Calculated change in volume per atom, substitution energy and gap between filled and empty levels for silicon-doped crystals that contain germanium

Using PBEsol in VASP, we computed the change in volume per atom, substitution energy and gap between filled and empty levels of 8 silicon-doped crystals that contain germanium. The table summarizes these results.

```
crystal,crystal structure,defect,change in volume (%),substitution energy (eV),gap between filled and empty levels (eV)
Mg2GeO4,spinel,"Si-doped, cell of 56 atoms",-0.8,-2.961,3.38
Mg3ZnGe2O8,R-3m,"Si-doped, cell of 28 atoms",-1.6,-2.945,2.58
MgTiAu2Ge2,R3m,"Si-doped, cell of 24 atoms",-0.6,0.015,0.16
ZnCu2GeTe4,I-42m,"Si-doped, cell of 32 atoms",-0.6,0.037,0.00
CdGeO3,R-3c,"Si-doped, cell of 40 atoms",-1.4,-2.587,1.21
ZnCu2GeS4,I-42m,"Si-doped, cell of 40 atoms",-0.7,-0.824,0.57
Mg2GeSnO6,R3,"Si-doped, cell of 40 atoms",-1.2,-2.724,3.22
Mg2TiGeO6,R3,"Si-doped, cell of 40 atoms",-1.6,1.048,3.37
```

The gap between filled and empty levels reaches its maximum of 3.38 eV for Si-doped Mg2GeO4. Its minimum, 0.00 eV, belongs to Si-doped ZnCu2GeTe4. A larger gap between filled and empty levels usually goes with a smaller change in volume per atom in this set.

Si-doped Mg2GeO4 and Si-doped Mg3ZnGe2O8 form an exception. Si-doped Mg2GeO4 leads in gap between filled and empty levels, with 3.38 eV against 2.58 eV. Its change in volume per atom is larger nonetheless, with -0.8 % against -1.6 %. With gaps between filled and empty levels of 3.38 eV and 3.37 eV, Si-doped Mg2GeO4 and Si-doped Mg2TiGeO6 are almost equal in gap between filled and empty levels. Their changes in volume per atom, -0.8 % and -1.6 %, are well apart.